### Selected crystals with the cubic perovskite structure and their calculated density, elastic constant C44 and volume per atom

Listed below are 7 crystals with the cubic perovskite structure together with their density, elastic constant C44 and volume per atom. These quantities were computed with AM05, and the calculations were run in VASP.

```
crystal  density (g/cm³)  C44 (GPa)  volume per atom (Å³)
BaSnO3             7.113         96                 14.19
CsGeI3             4.655          8                 41.83
CsSnI3             4.351          4                 48.26
BaTiO3             6.088        125                 12.72
BaZrO3             6.215         87                 14.78
CsPbI3             4.720          4                 50.72
SrPbO3             7.335         45                 15.52
```

The table shows a tendency for the volume per atom to decrease as the elastic constant C44 increases, such that crystals with a higher elastic constant C44 mostly have a smaller volume per atom. The 3 crystals that contain barium have a mean elastic constant C44 of 103 GPa, while the remaining crystals have a mean of 15 GPa.